The volume per atom and density of the 16 crystals that contain cobalt in the following table are calculated values, obtained with PBE as implemented in GPAW.

| crystal | volume per atom (Å³) | density (g/cm³) |
|---|---|---|
| CoB (Pnma) | 7.777 | 7.45 |
| CoNiGe2 (Pmn2_1) | 13.472 | 8.10 |
| CoNi3Sn4 (R3) | 16.312 | 9.03 |
| Fe2CoCu (Pmmm) | 11.690 | 8.32 |
| Sc2CoIrO6 (C2/m) | 10.597 | 6.85 |
| Co3PtSi4 (R3) | 11.891 | 8.45 |
| LaScCo2Te2 (P-4m2) | 21.142 | 7.29 |
| Al6CoAu (P-6m2) | 16.029 | 5.41 |
| FeCo7 (P4/mmm) | 11.085 | 8.77 |
| CoNiPd2Ge4 (Pm) | 14.951 | 8.62 |
| CoNi2Si6 (Immm) | 13.160 | 4.83 |
| TiCo (R-3m) | 13.250 | 6.69 |
| InCoNi (P6_3/mmc) | 14.082 | 9.14 |
| Zr2CoAg (Amm2) | 18.541 | 7.82 |
| Co2Ni2SiGe3 (Pm) | 13.136 | 7.60 |
| Fe2CoPd (P4/mmm) | 12.771 | 9.01 |

The values give no clear sign that the volume per atom depends on the density here. Mass and volume combine into density in a simple way: the mean atomic mass divided by the volume per atom, which for u and Å³ becomes g/cm³ after multiplication by 1.6605. The density ranges from 4.83 g/cm³ for CoNi2Si6 up to 9.14 g/cm³ for InCoNi. Taken separately, the 3 crystals that contain iron average 8.70 g/cm³ in density, and the rest average 7.48 g/cm³. PBE usually gives volumes slightly larger than measured, and so densities slightly too low.